Crystals that contain selenium: volume per atom and density

This table contains volume per atom and density of 16 crystals that contain selenium. The values come from SevenNet-0+D3(BJ) calculations run in SevenNet 0.13.0. The mean atomic mass is not a calculated result. It follows from the chemical formula.

```
crystal	volume per atom (Å³)	mean atomic mass (u)	density (g/cm³)
ZnHg2Te2Se (I-4m2)	31.0	133	7.16
HgCdSe2 (P3m1)	29.2	118	6.69
In6Se5S (Cm)	29.2	93	5.29
BiSbSe3 (R3m)	27.4	114	6.89
Zn5Te3Se2 (R3m)	25.9	87	5.56
SnSe2 (CdI2 type)	24.9	92	6.15
InCuGeSe4 (I-4)	24.8	81	5.42
GaSe (C2/m)	24.6	74	5.02
Sb4Se3S3 (Pmc2_1)	24.2	82	5.62
KLiTaNbSe6 (R3)	24.2	79	5.45
GaInSeS2 (Cmc2_1)	23.2	66	4.68
ZrSe2 (P4_2/nmc)	23.2	83	5.95
Hf3Se2S4 (P-3m1)	22.2	91	6.83
GaCuSe2 (I-42d)	21.7	73	5.58
WMoSe2S2 (P3m1)	18.8	84	7.41
WSeS (P6_3mc)	18.5	98	8.81
```

A higher mean atomic mass mostly goes with a higher density in this table. Compared with Sb4Se3S3, In6Se5S has a higher mean atomic mass (93 u against 82 u) but a lower density (5.29 g/cm³ against 5.62 g/cm³), contrary to the tendency. In6Se5S has the heavier atoms, yet it is the less dense of the two. The reason is the space they occupy: the volume per atom is 29.2 Å³ for In6Se5S against 24.2 Å³ for Sb4Se3S3, and density is mean atomic mass divided by volume per atom. The highest density in the table belongs to WSeS (8.81 g/cm³), the lowest to GaInSeS2 (4.68 g/cm³).